# Crystals of three elements: calculated mean nearest-neighbour distance and band gap

For 16 crystals of three elements, the mean nearest-neighbour distance and band gap were calculated with HSE06 using VASP, and the results are collected in the following table.

| crystal | mean nearest-neighbour distance (Å) | band gap (eV) |
|---|---|---|
| MgAuSb (half-Heusler) | 2.800 | 0.000 |
| LiMgSb (half-Heusler) | 2.736 | 0.000 |
| IrSbSe (P2_13) | 2.564 | 1.938 |
| In2TeS4 (I4/m) | 2.517 | 2.493 |
| CuSbS2 (Pnma) | 2.350 | 1.682 |
| YBiO3 (P-3m1) | 2.323 | 3.208 |
| BaZrN2 (P4/nmm) | 2.230 | 2.111 |
| B2SbAs (P-4m2) | 2.156 | 1.157 |
| BaTiO3 (cubic perovskite) | 2.154 | 3.256 |
| Sc6AsN5 (P31m) | 2.132 | 2.759 |
| BaTiO3 (R3m) | 2.043 | 4.038 |
| MgZnO2 (Pmc2_1) | 1.969 | 3.815 |
| AlAgO2 (R-3m) | 1.966 | 2.865 |
| ZnSnO3 (Amm2) | 1.961 | 2.182 |
| TiSiO4 (F-43m) | 1.646 | 5.934 |
| NaCN (Pmmn) | 1.610 | 6.863 |

Taking the 5 crystals that contain antimony as one group, their mean band gap comes to 0.955 eV, against 3.593 eV for all other crystals in the table. In these crystals, a larger band gap generally goes along with a smaller mean nearest-neighbour distance. The trend does not hold for every pair. For BaTiO3 (cubic perovskite) the band gap is 3.256 eV, larger than the 2.182 eV of ZnSnO3, but the mean nearest-neighbour distance of BaTiO3 (cubic perovskite) is 2.154 Å, which is larger than the 1.961 Å found for ZnSnO3.